Below you will find 10 crystals that contain nitrogen. Their volume per atom, formation energy and density were computed with LDA in SIESTA.

\begin{tabular}{lrrrr}
\hline
crystal & structure & volume per atom (Å³) & formation energy (eV/atom) & density (g/cm³) \\
\hline
GaIn5As4N2 & P1 & 21.9 & -0.2206 & 6.128 \\
GaIn5N6 & P3m1 & 14.6 & -0.4451 & 6.898 \\
CaCuN & P6\_3/mmc & 12.6 & -0.6232 & 5.172 \\
TaNbBr2N2 & P3m1 & 16.6 & -0.9824 & 7.714 \\
Na3Sc3Ga2N6 & P-6 & 12.7 & -1.0017 & 3.980 \\
Ta4NbWC2N4 & Imm2 & 11.1 & -1.2653 & 13.422 \\
YAlN2 & P3m1 & 13.8 & -1.7366 & 4.319 \\
ScAl5N6 & R32 & 10.1 & -1.8894 & 3.618 \\
Sc5InN6 & C2/m & 11.2 & -2.1659 & 5.252 \\
YScN2 & C2/m & 12.5 & -2.3971 & 5.371 \\
\hline
\end{tabular}

On the whole, a larger volume per atom goes with a higher formation energy in this table. Expect some exceptions. Not every pair follows this. For YAlN2 the volume per atom is 13.8 Å³ and the formation energy is −1.7366 eV/atom. For CaCuN they are 12.6 Å³ and −0.6232 eV/atom. So the larger volume per atom here comes with the lower formation energy. Crystals that contain gallium (3 of them) have a mean volume per atom of 16.4 Å³, whereas the other crystals average 12.6 Å³. GaIn5As4N2 comes out on top in volume per atom, at 21.9 Å³, while ScAl5N6 sits at the bottom with 10.1 Å³.